## Computed values of substitution energy and change in volume per atom for aluminium-doped crystals

For this report I calculated the substitution energy and change in volume per atom of 8 aluminium-doped crystals with r2SCAN, using the unnamed code, and the results are collected in the table.

| crystal | crystal structure | defect | substitution energy (eV) | change in volume (%) |
|---|---|---|---|---|
| Nb5Si3 | P6_3/mcm | Al-doped, cell of 32 atoms | 1.01 | 0.65 |
| MgZnSiO4 | Imma | Al-doped, cell of 56 atoms | 0.47 | 0.26 |
| BaSi2 | P4_332 | Al-doped, cell of 48 atoms | 0.30 | 0.56 |
| Sc6InCd | P-6m2 | Al-doped, cell of 48 atoms | 0.25 | -0.56 |
| GaAg3 | Cu3Au type | Al-doped, cell of 32 atoms | -0.17 | -0.29 |
| CaHgGeSe3 | P-6 | Al-doped, cell of 36 atoms | -1.49 | -1.98 |
| Rh | fcc | Al-doped, cell of 27 atoms | -1.93 | -0.05 |
| PbO2 | Pbcn | Al-doped, cell of 24 atoms | -3.47 | -4.18 |

Of all the crystals in the table, Al-doped Nb5Si3 has the highest substitution energy (1.01 eV) and Al-doped PbO2 the lowest (-3.47 eV). As far as I can see, the change in volume per atom tends to be larger where the substitution energy is higher, with some exceptions. For Al-doped Sc6InCd and Al-doped Rh, the relation is reversed. The substitution energy of Al-doped Sc6InCd is higher (0.25 eV against -1.93 eV), but its change in volume per atom is smaller (-0.56 % against -0.05 %). The defects are neutral, and their energies are for atoms exchanged with the pure elements.